The table below lists the extinction coefficient at 193 nm, refractive index at 589 nm, refractive index at 193 nm and band gap of 6 crystals of three elements, all calculated with mTASK in VASP. Before these calculations, r2SCAN relaxes the crystal structures.

```
crystal	structure	extinction coefficient at 193 nm	refractive index at 589 nm	refractive index at 193 nm	band gap (eV)
Cd3HgS4	Pm-3m	2.135	2.697	1.4	0.000
CdSiP2	P-4m2	2.447	2.901	2.1	1.294
CdPbP2	P-4m2	1.998	2.905	2.0	0.000
CdGeP2	P-4m2	2.161	3.025	2.1	0.620
CdHg3S4	Pm-3m	1.811	3.072	1.3	0.000
CdSnP2	P-4m2	2.193	3.191	2.1	0.972
```

Where the band gap is larger, the extinction coefficient at 193 nm tends to be higher too.